# Point defects in crystals that contain ruthenium and their calculated distance to the site's neighbours and change in volume per atom

Calculations with r2SCAN+rVV10 in VASP 6.6.1 yielded the distance to the site's neighbours and change in volume per atom of 9 point defects in crystals that contain ruthenium, which are listed below.

```
crystal      crystal structure                      defect  mean distance to neighbours (Å)  change in volume (%)
RhRu7                    P-6m2                    14.3% Mn                             2.60                  -2.5
RuAs2                     Pnnm  Si-doped, cell of 24 atoms                             2.45                  -0.3
IrRuBr6                  P-31m  Te-doped, cell of 24 atoms                             2.53                   0.2
Al6CoRhRu4                P4mm                    16.7% Ga                             2.72                   0.3
Ti2Al2RhRu3             P4/mmm  Pd-doped, cell of 32 atoms                             2.85                   0.4
RuSb2                     Pnnm  Bi-doped, cell of 24 atoms                             2.92                   0.7
RuBr3                 P6_3/mcm   I-doped, cell of 24 atoms                             2.63                   1.6
LaRu3B2                 P6/mmm  Cl-doped, cell of 36 atoms                             2.33                   1.9
CoNiRu                    P3m1                      25% Au                             2.63                   2.9
```

The change in volume per atom is largest for CoNiRu with 25% Au (2.9 %) and smallest for RhRu7 with 14.3% Mn (-2.5 %). We find no systematic dependence of the change in volume per atom on the distance to the site's neighbours among these crystals.